Using GPAW with LDA, we computed the mean nearest-neighbour distance and layer spacing of 7 sheets that contain hafnium, and the table reports the results.

| crystal | form | mean nearest-neighbour distance (Å) | layer spacing (Å) |
|---|---|---|---|
| HfTe2 | 2 layers | 2.834 | 6.5275 |
| HfTeS | parallel, Te over Hf | 2.615 | 6.3397 |
| HfTeSe | 2 layers | 2.697 | 6.3116 |
| HfSe2 | 5 layers | 2.635 | 5.9878 |
| HfSeS | turned 180°, Se over Hf | 2.552 | 5.9494 |
| HfS2 | 5 layers | 2.512 | 5.6865 |
| HfO2 | 2 layers | 2.077 | 4.5724 |

Among these crystals, HfTe2 has the largest layer spacing, 6.5275 Å, and HfO2 the smallest, 4.5724 Å. In general, the mean nearest-neighbour distance is larger where the layer spacing is larger, with some exceptions.

HfTeS runs against this trend. Its layer spacing is larger than that of HfTeSe (6.3397 Å against 6.3116 Å), yet its mean nearest-neighbour distance is smaller (2.615 Å against 2.697 Å). Taking only the 3 crystals that contain tellurium, the mean layer spacing comes to 6.3929 Å. Over all other entries it is 5.5490 Å.